# Calculated band gap, effective electron mass and effective hole mass for crystals with the cubic perovskite structure

In this exercise we look at 6 crystals with the cubic perovskite structure. Their band gap, effective electron mass and effective hole mass were calculated with mBJ, using VASP, and are listed in the table. Before these calculations, the structures had been relaxed with another method, r2SCAN.

```
crystal  band gap (eV)  electron mass (mₑ)  hole mass (mₑ)
ZnTlF3           5.229                 0.5             1.9
CsZnCl3          3.621                 0.3             1.6
AgNbO3           1.666                 0.5             1.5
HfPbO3           3.582                 0.3             0.6
HfSnO3           2.584                 0.3             0.5
AlSbO3           1.804                 0.2             0.4
```

- At the top of the range of band gap is ZnTlF3 with 5.229 eV. At the bottom is AgNbO3 with 1.666 eV.
- A larger band gap mostly goes with a larger effective hole mass in this table.
- The tendency does not hold for HfSnO3 and AgNbO3: HfSnO3 has the larger band gap, 2.584 eV against 1.666 eV, but a smaller effective hole mass, 0.5 mₑ against 1.5 mₑ.
- Take CsZnCl3 (band gap 3.621 eV, effective hole mass 1.6 mₑ) and HfPbO3 (band gap 3.582 eV, effective hole mass 0.6 mₑ): nearly the same band gap, but clearly different effective hole mass.